### Table of band gap, electron affinity and ionisation energy for films with (110) faces

This page collects the calculated band gap, electron affinity and ionisation energy of 6 films with (110) faces, obtained with PBEsol in SIESTA. Relaxation of the structures was done earlier with HSE06, not with the method used here.

| crystal | crystal structure | film | band gap (eV) | electron affinity (eV) | ionisation energy (eV) |
|---|---|---|---|---|---|
| AlWO4(110) | C2/m | 4.8 Å | 1.0 | 3.93 | 4.9 |
| Cu2SiS3(110) | Cmc2_1 | 16.3 Å | 1.5 | 3.79 | 5.3 |
| HfCu2Se3(110) | C2/m | 3.7 Å | 1.1 | 4.41 | 5.5 |
| ZnCN2(110) | I-42d | 12.4 Å | 3.4 | 2.64 | 6.0 |
| Mg3BN3(110) | P4/mmm | 4.4 Å | 1.1 | 3.04 | 4.1 |
| MgZnSe2(110) | I-42d | 4.1 Å | 3.1 | 3.17 | 6.3 |

Crystals with a larger band gap mostly have a higher ionisation energy as well. Compare Cu2SiS3(110) and HfCu2Se3(110): the band gap of Cu2SiS3(110) is larger (1.5 eV against 1.1 eV), but its ionisation energy is lower (5.3 eV against 5.5 eV). The largest band gap belongs to ZnCN2(110) at 3.4 eV, the smallest band gap to AlWO4(110) at 1.0 eV.